Table of band gaps for crystals that contain aluminium

Listed below are the band gaps of 17 crystals that contain aluminium. The numbers come from calculations with LDA as the method and GPAW as the code. The geometries come from a prior relaxation with PBEsol, a method other than the one used for the properties. No calculation enters the mean atomic mass, which follows from the composition given by each formula. It is usual for LDA to give band gaps below those found in measurements.

```
crystal,structure,mean atomic mass (u),band gap (eV)
Al2SiO5,Cmcm,20,5.60
Al6PN5,Cm,22,1.42
Al4Ga3InN8,Pm,34,2.25
Sc2AlGa3PN5,P3,36,2.25
Al3Cu2,P-3m1,42,0.00
AlGaInN3,Cm,42,1.34
InAlN2,I-42d,42,1.41
AlNi,R-3m,43,0.00
Al3Ga2InP6,Cm,43,1.33
Al2Ga3InP6,P-4m2,47,1.28
LaAl2BiO6,I-42m,50,2.47
AlMoSi,P3_212,50,0.00
AlCo4,R-3m,53,0.00
Al2In2AsP3,Fmm2,56,1.25
Al2In3As4P,Cm,73,0.43
AlSb,P4/mmm,74,0.00
AlIn2Sb2P,Imm2,89,0.00
```

In most pairs of crystals, the one with the larger band gap has the lower mean atomic mass. The band gap of LaAl2BiO6 is larger than that of Al3Cu2, 2.47 eV compared with 0.00 eV, and still its mean atomic mass is higher: 50 u for LaAl2BiO6, 42 u for Al3Cu2. A further exception is Al2In2AsP3: its band gap of 1.25 eV is larger than that of AlNi (0.00 eV), yet its mean atomic mass of 56 u is higher than that of AlNi, which is 43 u.